## Overview of the calculated effective electron mass, band gap and formation energy of crystals that contain oxygen

The effective electron mass, band gap and formation energy reported here for 6 crystals that contain oxygen are calculated values. They were obtained with Quantum ESPRESSO, using PBEsol. The mean atomic mass depends only on the chemical formula and is therefore not a result of the calculations. Band gaps from PBEsol tend to be smaller than measured band gaps.

| crystal | structure | electron mass (mₑ) | mean atomic mass (u) | band gap (eV) | formation energy (eV/atom) |
|---|---|---|---|---|---|
| ZnGeO3 | R-3 | 0.23 | 37.2 | 2.4 | -1.658 |
| Pb2OF2 | Cmmm | 0.20 | 93.7 | 1.3 | -1.704 |
| SiGeO4 | P2 | 0.50 | 27.5 | 4.1 | -2.259 |
| Zr2TiSi3O12 | P2 | 1.92 | 28.1 | 4.2 | -3.024 |
| BaCa2Ti3O9 | Cmmm | 0.55 | 33.7 | 1.8 | -3.206 |
| LaY3Al4O12 | Im-3m | 0.47 | 35.3 | 3.0 | -3.332 |

In general, a higher mean atomic mass is accompanied by a smaller band gap. Counter to this tendency, the band gap of ZnGeO3 (2.4 eV) is larger than that of BaCa2Ti3O9 (1.8 eV), even though the mean atomic mass of ZnGeO3 is higher (37.2 u vs 33.7 u). The largest band gap in the table is found for Zr2TiSi3O12, at 4.2 eV, and the smallest for Pb2OF2, at 1.3 eV.